### Computed values of densities of states near the Fermi level for crystals that contain lithium

Calculated values of the densities of states near the Fermi level are given below for 16 crystals that contain lithium. They were obtained with LDA, using FLEUR MaX-R8.1. All calculations were performed on structures that had been relaxed with PBEsol beforehand. The mean atomic mass given in the table is not a result of the calculations but follows directly from the formula.

```json
[
  {"crystal": "LiCd7 (P-6m2)", "DOS within 0.2 eV of the Fermi level (states/eV per atom)": 0.290, "mean atomic mass (u)": 99.2},
  {"crystal": "LiAgPtSn (F-43m)", "DOS within 0.2 eV of the Fermi level (states/eV per atom)": 0.314, "mean atomic mass (u)": 107.2},
  {"crystal": "Li2InAg (F-43m)", "DOS within 0.2 eV of the Fermi level (states/eV per atom)": 0.321, "mean atomic mass (u)": 59.1},
  {"crystal": "Li2CoSe2 (P-4m2)", "DOS within 0.2 eV of the Fermi level (states/eV per atom)": 0.766, "mean atomic mass (u)": 46.2},
  {"crystal": "LiIn7 (P-6m2)", "DOS within 0.2 eV of the Fermi level (states/eV per atom)": 0.417, "mean atomic mass (u)": 101.3},
  {"crystal": "LiAuIr2O6 (R3)", "DOS within 0.2 eV of the Fermi level (states/eV per atom)": 0.621, "mean atomic mass (u)": 68.4},
  {"crystal": "LiAgGe (P6_3/mmc)", "DOS within 0.2 eV of the Fermi level (states/eV per atom)": 0.295, "mean atomic mass (u)": 62.5},
  {"crystal": "LiHg (CsCl type)", "DOS within 0.2 eV of the Fermi level (states/eV per atom)": 0.295, "mean atomic mass (u)": 103.8},
  {"crystal": "Li4AlAgSn2 (C2/m)", "DOS within 0.2 eV of the Fermi level (states/eV per atom)": 0.252, "mean atomic mass (u)": 50.0},
  {"crystal": "Li3In2 (R-3m)", "DOS within 0.2 eV of the Fermi level (states/eV per atom)": 0.211, "mean atomic mass (u)": 50.1},
  {"crystal": "LiAl7 (P-6m2)", "DOS within 0.2 eV of the Fermi level (states/eV per atom)": 0.378, "mean atomic mass (u)": 24.5},
  {"crystal": "Li2GaPt (F-43m)", "DOS within 0.2 eV of the Fermi level (states/eV per atom)": 0.333, "mean atomic mass (u)": 69.7},
  {"crystal": "LiZn7 (P-6m2)", "DOS within 0.2 eV of the Fermi level (states/eV per atom)": 0.210, "mean atomic mass (u)": 58.1},
  {"crystal": "Li2AgPb (F-43m)", "DOS within 0.2 eV of the Fermi level (states/eV per atom)": 0.267, "mean atomic mass (u)": 82.2},
  {"crystal": "Li4TiH4 (I4/m)", "DOS within 0.2 eV of the Fermi level (states/eV per atom)": 0.420, "mean atomic mass (u)": 8.9},
  {"crystal": "Li3Ga2 (R-3m)", "DOS within 0.2 eV of the Fermi level (states/eV per atom)": 0.186, "mean atomic mass (u)": 32.1}
]
```

The density of states near the Fermi level and the mean atomic mass do not appear to be related in any clear way for the crystals listed here. At one end of the range lies Li2CoSe2, with a density of states near the Fermi level of 0.766 states/eV per atom, and at the other end lies Li3Ga2, with a density of states near the Fermi level of 0.186 states/eV per atom.